Formation energy, lattice parameter c and volume per atom of selected crystals of space group P6_3/mmc that contain oxygen

Calculated values of formation energy, lattice parameter c and volume per atom are tabulated for 7 crystals of space group P6_3/mmc that contain oxygen. The method is PBEsol and the program ABINIT.

```
crystal    formation energy (eV/atom)  c (Å)  volume per atom (Å³)
YAlO3                           -3.33  11.35                11.646
ScAlO3                          -2.98  12.05                11.025
LiYO2                           -2.89  11.47                14.791
NaYO2                           -2.66  12.86                16.708
ScGaO3                          -2.53  12.22                11.492
YAuO2                           -2.27  11.94                16.143
K3Mo2BrO7                       -2.06  15.58                18.546
```

The lattice parameter c and the formation energy tend to rise together. Compare NaYO2 with YAuO2: the lattice parameter c is 12.86 Å and 11.94 Å respectively, so NaYO2 has the larger lattice parameter c, yet its formation energy is lower (-2.66 eV/atom against -2.27 eV/atom).